## Ionisation energy, electron affinity and minimum direct gap computed for films with (001) faces that contain oxygen

We calculate the ionisation energy, electron affinity and minimum direct gap of 11 films with (001) faces that contain oxygen with HSE06@PBE in GPAW 26.7.0, and the following table reports the results. The crystal structures used here come from an earlier relaxation with PBEsol.

```
crystal,crystal structure,film,ionisation energy (eV),electron affinity (eV),minimum direct gap (eV)
ZrSiO4(001),I4_1/a,5.2 Å,8.691,2.400,6.31
SiO2(001),P4_12_12,5.2 Å,9.308,4.152,5.17
CaMoO4(001),–,"8 Å, O at the surface",8.618,3.397,5.22
Ge3Sn2O10(001),–,"7 Å, Sn at the surface",7.069,5.215,1.85
KClO4(001),Pnma,7.3 Å,8.889,1.244,7.65
MgSiO3(001),C2/c,4.9 Å,7.122,2.025,5.13
ZrGeO4(001),I4_1/a,13.2 Å,8.838,2.924,5.96
BeO(001),P4_2/mnm,12.1 Å,8.350,1.204,7.15
In2O3(001),C2/c,10.6 Å,7.566,4.769,2.82
MgZr2O5(001),Cmcm,15.6 Å,6.611,1.279,5.46
GeSnO4(001),P2_1/c,7.6 Å,8.624,6.032,2.59
```

- For the electron affinity, GeSnO4(001) marks the upper end of the table at 6.032 eV, and BeO(001) marks the lower end at 1.204 eV.
- As a rule, though not without exception, the crystals with the larger electron affinity show the smaller minimum direct gap.
- One exception concerns ZrSiO4(001) and MgZr2O5(001): ZrSiO4(001) has the larger electron affinity, 2.400 eV compared with 1.279 eV, but its minimum direct gap, 6.31 eV, is larger than the 5.46 eV of MgZr2O5(001).
- A comparison of CaMoO4(001) with MgSiO3(001) gives one more exception. The electron affinity is larger for CaMoO4(001) (3.397 eV) than for MgSiO3(001) (2.025 eV), but the minimum direct gap is larger for CaMoO4(001) (5.22 eV) than for MgSiO3(001) (5.13 eV).
- The 3 crystals that contain germanium have a mean electron affinity of 4.724 eV, the others one of 2.559 eV.